Table of surface energy, density of states near the Fermi level and work function for films with (100) faces

The table lists 11 films with (100) faces. For each one it gives the surface energy, density of states near the Fermi level and work function. All values were calculated with PBEsol in Quantum ESPRESSO.

```
crystal        crystal structure    film  surface energy (J/m²)  DOS within 0.2 eV of the Fermi level (states/eV per atom)  work function (eV)
NaZnSb(100)               P4/nmm  11.0 Å                    0.4                                                      0.076               3.580
Li2AgF6(100)            P4_2/mnm   7.1 Å                    0.4                                                      0.342               8.803
Ni2SiGe(100)                P2_1   9.2 Å                    0.8                                                      0.375               4.676
CoCuSi2(100)              Pmn2_1  10.2 Å                    2.0                                                      0.451               4.800
CuAu3Sn4(100)               C2/m  10.8 Å                    1.0                                                      0.478               4.607
IrWO4(100)                  Cmmm   6.5 Å                    1.6                                                      0.512               5.685
ZrTiSi2(100)              Pmn2_1   9.2 Å                    2.1                                                      0.538               3.740
NbVSe4(100)                 Cmmm  17.3 Å                    0.4                                                      0.727               5.007
TiGeSb(100)               P4/nmm   3.7 Å                    1.3                                                      0.882               4.392
WMo(100)                    Cmmm   9.4 Å                    4.0                                                      0.991               4.146
NbNi3(100)                I4/mmm   3.6 Å                    2.9                                                      1.509               4.616
```

NaZnSb(100) has the lowest density of states near the Fermi level of all entries. NbNi3(100) has the highest density of states near the Fermi level. Compare the surface energy and density of states near the Fermi level columns. Mostly, where the surface energy is higher, the density of states near the Fermi level is higher too. The trend is not strict. For CoCuSi2(100) the surface energy is 2.0 J/m², for NbVSe4(100) it is 0.4 J/m². So CoCuSi2(100) has the higher surface energy. But the density of states near the Fermi level of CoCuSi2(100) (0.451 states/eV per atom) is lower than that of NbVSe4(100) (0.727 states/eV per atom).